For 7 crystals of space group R32, the table gives the volume per atom and density as calculated with PET-MAD-S 1.6 in UPET 0.3.1. Unlike the other columns, the mean atomic mass is fixed by the formula alone.

| crystal | volume per atom (Å³) | mean atomic mass (u) | density (g/cm³) |
|---|---|---|---|
| ZrNb5N6 | 10.9 | 53.3 | 8.12 |
| Ga7Te10 | 32.3 | 103.8 | 5.33 |
| HfNb5N6 | 10.8 | 60.6 | 9.30 |
| TiNb5N6 | 10.5 | 49.7 | 7.87 |
| GaInSe3 | 23.6 | 84.3 | 5.93 |
| RbLiNb2Se6 | 24.9 | 75.2 | 5.02 |
| Ni3S2 | 13.1 | 48.0 | 6.07 |

On the whole, the volume per atom falls as the density rises, though not in every case. An exception is ZrNb5N6: its density is higher than that of TiNb5N6 (8.12 g/cm³ against 7.87 g/cm³), yet its volume per atom is larger (10.9 Å³ against 10.5 Å³). ZrNb5N6 is denser than TiNb5N6 despite its larger volume per atom, because its atoms are heavier on average: 53.3 u against 49.7 u. As density is mean atomic mass over volume per atom, this accounts for the difference.